**Volume per atom, density and formation energy calculated for crystals that contain strontium**

For 7 crystals that contain strontium, the volume per atom, density and formation energy were obtained from SevenNet-0 calculations carried out in SevenNet, and the results are compiled below. The mean atomic mass is not a calculated result but follows directly from the chemical formula.

| crystal | structure | volume per atom (Å³) | mean atomic mass (u) | density (g/cm³) | formation energy (eV/atom) |
|---|---|---|---|---|---|
| BaSr2Sn3O9 | P4/mmm | 14.2 | 54.18 | 6.4 | −2.22 |
| Sr2InPd2 | C2/c | 26.4 | 100.58 | 6.3 | −0.67 |
| Sr2ZrSnO6 | Fm-3m | 14.3 | 48.12 | 5.6 | −2.75 |
| BaSrZr2O6 | Amm2 | 15.1 | 50.34 | 5.5 | −3.25 |
| SrZrO3 | Imma | 14.4 | 45.37 | 5.2 | −3.27 |
| SrNbAl2O6 | R32 | 10.5 | 33.05 | 5.2 | −2.69 |
| SrSi | Cmcm | 27.9 | 57.85 | 3.4 | −0.47 |

- A broad positive correlation between formation energy and mean atomic mass is observed, with a higher formation energy mostly going together with a higher mean atomic mass.
- An exception is provided by SrNbAl2O6 and BaSrZr2O6: SrNbAl2O6 has the higher formation energy (−2.69 eV/atom against −3.25 eV/atom), yet its mean atomic mass is lower (33.05 u against 50.34 u).
- The 3 crystals that contain zirconium show a mean formation energy of −3.09 eV/atom, compared with −1.51 eV/atom for the remaining ones.
- The formation energies range from −3.27 eV/atom for SrZrO3 to −0.47 eV/atom for SrSi.

Whether all of these crystals can be synthesised is not established by calculations of this kind, and some are known only in theory.